Copper vacancies in crystals that contain copper: density of states near the Fermi level and defect formation energy

This table covers 10 copper vacancies in crystals that contain copper. Their density of states near the Fermi level and defect formation energy were calculated in VASP 6.6.1 at the PBEsol level.

| crystal | crystal structure | defect | DOS within 0.4 eV of the Fermi level (states/eV per atom) | defect formation energy (eV) |
|---|---|---|---|---|
| ZrCuSi2 | P4/nmm | Cu vacancy, cell of 31 atoms | 0.388 | 1.555 |
| SrCu2Sb2 | P4/nmm | Cu vacancy (4-fold site), cell of 29 atoms | 0.308 | 0.270 |
| Al3Cu2 | C2/m | Cu vacancy, cell of 34 atoms | 0.335 | 0.869 |
| CuPtSn2 | P-6m2 | Cu vacancy, cell of 31 atoms | 0.394 | 0.548 |
| ZnCu | R-3m | Cu vacancy, cell of 31 atoms | 0.278 | 0.985 |
| Ni2CuAg3Sn2 | Amm2 | Cu vacancy, cell of 31 atoms | 0.505 | 0.426 |
| In2CuO4 | spinel | Cu vacancy, cell of 27 atoms | 0.583 | 3.093 |
| KCu4S3 | P4/mmm | Cu vacancy, cell of 31 atoms | 0.552 | 0.380 |
| Al3Cu | P-3m1 | Cu vacancy, cell of 35 atoms | 0.351 | 0.757 |
| AlCu | C2/m | Cu vacancy (site 2 of 3), cell of 29 atoms | 0.211 | 0.482 |

The highest density of states near the Fermi level in the table belongs to the Cu vacancy in In2CuO4 (0.583 states/eV per atom), the lowest to the Cu vacancy in AlCu (0.211 states/eV per atom). No clear link between density of states near the Fermi level and defect formation energy appears in these data. Averaged over the 3 entries that contain aluminium, the density of states near the Fermi level is 0.299 states/eV per atom. For the rest it is 0.430 states/eV per atom.